### Crystals of space group P6_3/mmc: bulk modulus, minimum direct gap and shear modulus

Calculations with PBE, performed in the unnamed plane-wave code, provide the bulk modulus, minimum direct gap and shear modulus of 12 crystals of space group P6_3/mmc, which are shown in the table.

| crystal | bulk modulus (GPa) | minimum direct gap (eV) | shear modulus (GPa) |
|---|---|---|---|
| C | 433 | 5.0 | 524 |
| AlCuO2 | 168 | 2.6 | 80 |
| Ca3BAsO3 | 63 | 2.2 | 43 |
| Sr3BAsO3 | 54 | 2.1 | 36 |
| Na2S | 28 | 1.7 | 6 |
| GaCuO2 | 150 | 1.5 | 59 |
| ScZn4InO7 | 134 | 1.2 | 48 |
| GaN | 137 | 1.2 | 80 |
| Si | 89 | 1.0 | 61 |
| Na2Te | 21 | 1.0 | 6 |
| InCuO2 | 120 | 0.6 | 36 |
| LaAs | 50 | 0.4 | 12 |

The bulk modulus and the shear modulus tend to rise together: most crystals with a higher bulk modulus also have a higher shear modulus. The comparison of ScZn4InO7 with Si runs against this pattern. Although ScZn4InO7 has a higher bulk modulus (134 GPa versus 89 GPa), its shear modulus of 48 GPa is lower than that of Si (61 GPa).

A calculation of this kind does not reveal whether a crystal can be made. Some of the crystals considered here exist only on paper.